Point defects in crystals that contain boron: maximum gap near the Fermi level, change in volume per atom and distance to the site's neighbours

Calculations with GFN1-xTB, performed in tblite 0.8.0, provide the maximum gap near the Fermi level, change in volume per atom and distance to the site's neighbours of the 6 point defects in crystals that contain boron gathered in the following table.

```
crystal,crystal structure,defect,max. gap near the Fermi level (eV),change in volume (%),mean distance to neighbours (Å)
BAs,zinc blende,"Cd-doped, cell of 54 atoms",0.8,3.414,2.34
B6AsP5,Cm,"Se-doped, cell of 24 atoms",1.4,2.077,2.11
BP,I-4m2,"Si-doped, +1.6% biaxial strain in the (001) plane, cell of 32 atoms",1.8,0.405,1.99
B2PN,Cm,"O-doped, cell of 24 atoms",1.3,3.793,1.95
BN,Fmm2,"O-doped, cell of 24 atoms",3.7,-4.874,1.47
B3AsP2,Pmm2,"Be-doped, cell of 24 atoms",1.7,1.432,2.07
```

In terms of maximum gap near the Fermi level, the table spans from Cd-doped BAs, at 0.8 eV, up to O-doped BN, at 3.7 eV. In most cases, a crystal with a larger maximum gap near the Fermi level than another has a smaller change in volume per atom. Among the departures from this tendency is O-doped B2PN. Its maximum gap near the Fermi level of 1.3 eV exceeds the 0.8 eV of Cd-doped BAs, whereas its change in volume per atom (3.793 %) is larger than the 3.414 % found for Cd-doped BAs. Averaged over the 3 crystals that contain arsenic, the maximum gap near the Fermi level is 1.3 eV, while the remaining crystals average 2.3 eV.